**Table of volume per atom and formation energy for crystals that contain indium**

This table holds calculated values of the volume per atom and formation energy for 12 crystals that contain indium. The calculations were done in MACE at the MACE-MPA-0 level. We should keep in mind that the mean atomic mass comes from the formula alone, not from the calculations.

<table>
<tr><th>crystal</th><th>mean atomic mass (u)</th><th>volume per atom (Å³)</th><th>formation energy (eV/atom)</th></tr>
<tr><td>InBiSbAs (R3m)</td><td>130.1</td><td>28.3</td><td>0.06</td></tr>
<tr><td>GaInBiAs (Cm)</td><td>117.1</td><td>31.3</td><td>-0.09</td></tr>
<tr><td>AlGa2In2Sb5 (Cm)</td><td>100.5</td><td>32.2</td><td>-0.14</td></tr>
<tr><td>GaInBSb3 (Cm)</td><td>93.4</td><td>27.3</td><td>0.18</td></tr>
<tr><td>AlIn4Sb3P2 (Imm2)</td><td>91.3</td><td>30.5</td><td>-0.16</td></tr>
<tr><td>GaIn3As4 (P3m1)</td><td>89.2</td><td>28.4</td><td>-0.26</td></tr>
<tr><td>Al4InSb4As (R3m)</td><td>78.5</td><td>29.6</td><td>-0.18</td></tr>
<tr><td>In4AsP2N (R3m)</td><td>76.3</td><td>24.4</td><td>-0.04</td></tr>
<tr><td>AlGa2InAs4 (R3m)</td><td>72.6</td><td>25.0</td><td>-0.34</td></tr>
<tr><td>Y2InN3 (P-3m1)</td><td>55.8</td><td>14.2</td><td>-1.06</td></tr>
<tr><td>Al3GaIn3P7 (R3m)</td><td>50.9</td><td>23.2</td><td>-0.39</td></tr>
<tr><td>Al3In2BN6 (P3m1)</td><td>33.8</td><td>11.6</td><td>-0.58</td></tr>
</table>

There is a general tendency for the mean atomic mass to be higher in crystals whose volume per atom is larger. An exception appears with AlIn4Sb3P2 and InBiSbAs. The mean atomic mass of AlIn4Sb3P2 is lower (91.3 u, against 130.1 u for InBiSbAs), even though AlIn4Sb3P2 has the larger volume per atom (30.5 Å³, against 28.3 Å³).

Al4InSb4As and GaInBSb3 form a further exception. The volume per atom of Al4InSb4As is larger (29.6 Å³ against 27.3 Å³ for GaInBSb3), while the mean atomic mass of Al4InSb4As is lower, with 78.5 u against 93.4 u. Although InBiSbAs and GaIn3As4 share nearly the same volume per atom, 28.3 Å³ and 28.4 Å³, they differ clearly in mean atomic mass, which is 130.1 u for InBiSbAs and 89.2 u for GaIn3As4. The mean volume per atom is 16.7 Å³ among the 3 crystals that contain nitrogen and 28.4 Å³ among the rest.